Results for crystals that contain lead: minimum direct gaps

The table below lists the minimum direct gaps of 12 crystals that contain lead, as they were calculated with r2SCAN+rVV10 in VASP 6.6.1. Relaxation of the crystal structures had been carried out earlier, with r2SCAN. The mean atomic mass was not a result of the calculations. It followed directly from the formula.

```
crystal,minimum direct gap (eV),mean atomic mass (u)
Pb5SeS4 (C2/m),0.7,124.32
Ba2HfPbO6 (P4/mmm),2.0,75.63
MgPbS2 (Pmmn),1.8,73.91
MgPb2SeS2 (I4/mmm),1.5,96.97
Cd2PbTe2Se (Cm),1.2,127.70
Zn2PbTe2Se (Cm),1.2,112.02
SnPb3Te4 (P4/mmm),0.6,156.34
PbF2 (Pnma),5.0,81.73
Zn4PbTe4Se (R3m),1.0,105.81
SrTi2PbO6 (I-42m),2.3,48.65
Pb6Te2SeS3 (C2/m),0.8,139.46
PbTe (rock salt),1.1,167.40
```

The largest minimum direct gap in the table was that of PbF2, 5.0 eV, and the smallest was that of SnPb3Te4, 0.6 eV. The mean atomic mass and the minimum direct gap largely ran against each other: a higher mean atomic mass usually came with a smaller minimum direct gap. One exception was PbTe: its mean atomic mass was higher than that of Pb5SeS4 (167.40 u against 124.32 u), yet its minimum direct gap, 1.1 eV, was larger than the 0.7 eV of Pb5SeS4.